The table below lists the distance to the site's neighbours, change in volume per atom and density of states near the Fermi level of 8 point defects in crystals that contain tantalum, which we calculate with PBEsol in VASP 6.6.1.

```
crystal,crystal structure,defect,mean distance to neighbours (Å),change in volume (%),DOS within 0.4 eV of the Fermi level (states/eV per atom)
Hf2Ta3C5,R-3m,20% N,2.267,-0.955,0.27
Ta,bcc,12.5% Zr,2.864,2.310,1.37
HfTaC2,Cm,8.33% N,2.264,-0.376,0.27
TaNb3N4,P-6m2,"C-doped, cell of 32 atoms",2.214,0.253,0.23
Ta2W3Mo,Cmm2,8.33% Bi,2.830,1.830,0.62
ZrTaPb2O6,P4/mmm,4.17% N,2.019,-0.059,0.34
Ta2Cu3,I4/mmm,"Zn-doped, cell of 25 atoms",2.678,0.569,0.75
ZrTa2N3,P-6m2,5.56% Cl,2.426,2.308,0.41
```

The table shows a general tendency for the distance to the site's neighbours to increase along with the density of states near the Fermi level, although not in every case. ZrTaPb2O6 with 4.17% N and Hf2Ta3C5 with 20% N go against this tendency: ZrTaPb2O6 with 4.17% N has the higher density of states near the Fermi level (0.34 states/eV per atom against 0.27 states/eV per atom), yet its distance to the site's neighbours is smaller (2.019 Å against 2.267 Å). Ta with 12.5% Zr has the highest density of states near the Fermi level in the table, 1.37 states/eV per atom, and C-doped TaNb3N4 has the lowest, 0.23 states/eV per atom.